Calculated Young's modulus and bulk modulus, crystals that contain silver

The table lists Young's modulus and bulk modulus for 17 crystals that contain silver. I calculated all values with PBEsol in VASP.

```
crystal	structure	Young's modulus (GPa)	bulk modulus (GPa)
Sc2Ag2TeSe3	Fmm2	17.88	52.2
InTlAg2I4	I422	24.26	23.6
Ag4I3Br	Pm-3m	36.95	48.4
Mg2InAgSe4	I-42m	38.95	50.3
In2Ag2Te3Se	C2	39.25	46.5
InAgSe2	I-42d	39.42	54.0
GaAgHg2Se2S2	Fmm2	46.14	59.8
CuAgS	Cmcm	46.29	52.3
Ga2Ag2TeSe3	Fmm2	47.58	56.0
Li2AgSn	Heusler	52.61	48.3
Mg4TlAg3	Im-3m	60.41	64.0
Ag3Hg	Cu3Au type	77.41	109.2
MgAg2	cubic Laves	80.08	84.6
AgSi2P3	Imm2	107.76	94.9
Hf2AgN3	R-3m	142.43	189.5
CoAg	WC type	145.59	156.6
AgPd3	Cmmm	160.55	180.4
```

The Young's modulus is highest for AgPd3, with 160.55 GPa, and lowest for Sc2Ag2TeSe3, with 17.88 GPa. The Young's modulus and the bulk modulus tend to rise together in this table. One exception: In2Ag2Te3Se has a higher Young's modulus than Sc2Ag2TeSe3, 39.25 GPa against 17.88 GPa, but its bulk modulus is lower, 46.5 GPa against 52.2 GPa.